The table below lists the surface energy and mean nearest-neighbour distance of 13 films with (110) faces, calculated with PET-OMat-S in UPET 0.3.1.

<table>
<tr><th>crystal</th><th>crystal structure</th><th>film</th><th>surface energy (J/m²)</th><th>mean nearest-neighbour distance (Å)</th></tr>
<tr><td>LaSb2(110)</td><td>Cmce</td><td>4.4 Å</td><td>0.414</td><td>3.016</td></tr>
<tr><td>TlBi(110)</td><td>zinc blende</td><td>4.8 Å</td><td>0.148</td><td>2.997</td></tr>
<tr><td>AlSb(110)</td><td>zinc blende</td><td>11.0 Å</td><td>0.548</td><td>2.683</td></tr>
<tr><td>TiZn2Pd(110)</td><td>P4/mmm</td><td>4.2 Å</td><td>1.197</td><td>2.651</td></tr>
<tr><td>TaAs2(110)</td><td>C2/m</td><td>9.5 Å</td><td>1.180</td><td>2.623</td></tr>
<tr><td>InP(110)</td><td>zinc blende</td><td>10.5 Å</td><td>0.586</td><td>2.562</td></tr>
<tr><td>LiTiFePt(110)</td><td>F-43m</td><td>8.3 Å</td><td>1.572</td><td>2.508</td></tr>
<tr><td>AlCo(110)</td><td>CsCl type</td><td>4.0 Å</td><td>2.118</td><td>2.474</td></tr>
<tr><td>TiWSi4(110)</td><td>F222</td><td>8.1 Å</td><td>2.346</td><td>2.469</td></tr>
<tr><td>NaCr2S4(110)</td><td>P2/m</td><td>9.0 Å</td><td>0.400</td><td>2.371</td></tr>
<tr><td>TiC(110)</td><td>rock salt</td><td>12.3 Å</td><td>3.344</td><td>2.108</td></tr>
<tr><td>AlN(110)</td><td>rock salt</td><td>7.2 Å</td><td>3.131</td><td>1.965</td></tr>
<tr><td>FeN(110)</td><td>zinc blende</td><td>7.5 Å</td><td>1.365</td><td>1.776</td></tr>
</table>

In general, the larger the mean nearest-neighbour distance, the lower the surface energy, although the trend is not strict. Compare TiZn2Pd(110) and NaCr2S4(110): the mean nearest-neighbour distance is 2.651 Å for TiZn2Pd(110) and 2.371 Å for NaCr2S4(110), so TiZn2Pd(110) has the larger mean nearest-neighbour distance. Its surface energy, however, is higher: 1.197 J/m² against 0.400 J/m². Of all entries, LaSb2(110) has the largest mean nearest-neighbour distance (3.016 Å) and FeN(110) the smallest (1.776 Å).